For 8 films that contain hafnium, work function and density of states near the Fermi level were calculated with vdW-DF-cx in SIESTA, and the table gives the results. All calculations use structures relaxed with PBEsol.

```json
[
  {"crystal": "Zr2HfN3(001)", "crystal structure": "Immm", "film": "19.3 Å", "work function (eV)": 2.35, "DOS within 0.2 eV of the Fermi level (states/eV per atom)": 0.4},
  {"crystal": "Hf4Nb2Si3(100)", "crystal structure": "–", "film": "10 Å, Nb at the surface", "work function (eV)": 3.37, "DOS within 0.2 eV of the Fermi level (states/eV per atom)": 0.9},
  {"crystal": "Hf2Si(100)", "crystal structure": "–", "film": "10 Å, Hf at the surface", "work function (eV)": 2.65, "DOS within 0.2 eV of the Fermi level (states/eV per atom)": 0.7},
  {"crystal": "HfWN2(11-20)", "crystal structure": "P-6m2", "film": "8.8 Å", "work function (eV)": 3.93, "DOS within 0.2 eV of the Fermi level (states/eV per atom)": 0.5},
  {"crystal": "Hf2TaSi3C6(11-20)", "crystal structure": "–", "film": "10 Å, Ta at the surface", "work function (eV)": 3.66, "DOS within 0.2 eV of the Fermi level (states/eV per atom)": 0.2},
  {"crystal": "HfTiCN(11-20)", "crystal structure": "R3m", "film": "7.8 Å", "work function (eV)": 3.06, "DOS within 0.2 eV of the Fermi level (states/eV per atom)": 0.3},
  {"crystal": "HfTiSi2(100)", "crystal structure": "Pmn2_1", "film": "7.4 Å", "work function (eV)": 3.60, "DOS within 0.2 eV of the Fermi level (states/eV per atom)": 0.6},
  {"crystal": "ZrHfN2(11-20)", "crystal structure": "P-6m2", "film": "7.9 Å", "work function (eV)": 3.31, "DOS within 0.2 eV of the Fermi level (states/eV per atom)": 0.5}
]
```

The work function is largest for HfWN2(11-20) and smallest for Zr2HfN3(001). Work function and density of states near the Fermi level show no clear relation in this table. For Hf2TaSi3C6(11-20) and HfTiSi2(100) the work functions are nearly equal, 3.66 eV and 3.60 eV, while the densities of states near the Fermi level differ clearly, 0.2 states/eV per atom and 0.6 states/eV per atom.